## Crystals of two elements compared by density, Fermi velocity, mean nearest-neighbour distance and formation energy

This covers 8 crystals of two elements. The density, Fermi velocity, mean nearest-neighbour distance and formation energy in the table were all obtained from PBEsol calculations in VASP.

```
crystal	structure	density (g/cm³)	mean Fermi velocity (×10⁵ m/s)	mean nearest-neighbour distance (Å)	formation energy (eV/atom)
TaGe	P6_3/mmc	9.80	4.25	2.5282	0.3931
Zn3Mo	Cu3Au type	8.78	5.02	2.6933	-0.0479
In3Cu	I4/mmm	8.06	12.68	3.0958	0.1755
ZrNb	P2_1/m	7.80	3.18	2.8212	0.0685
LiPb	Fd-3m	7.23	6.32	3.1731	-0.1708
LaGe2	CdI2 type	6.79	5.67	2.7499	-0.7049
SbTe	P6_3/mmc	5.55	5.15	3.0364	0.2281
SnAs	zinc blende	5.05	4.80	2.7456	0.1648
```

- The highest Fermi velocity here belongs to In3Cu, at 12.68 ×10⁵ m/s. The lowest Fermi velocity belongs to ZrNb, at 3.18 ×10⁵ m/s.
- Crystals with a higher Fermi velocity mostly have a larger mean nearest-neighbour distance as well, though not in every case.
- Zn3Mo doesn't fit that tendency. Its Fermi velocity is higher than that of ZrNb (5.02 ×10⁵ m/s against 3.18 ×10⁵ m/s), yet its mean nearest-neighbour distance is smaller (2.6933 Å against 2.8212 Å).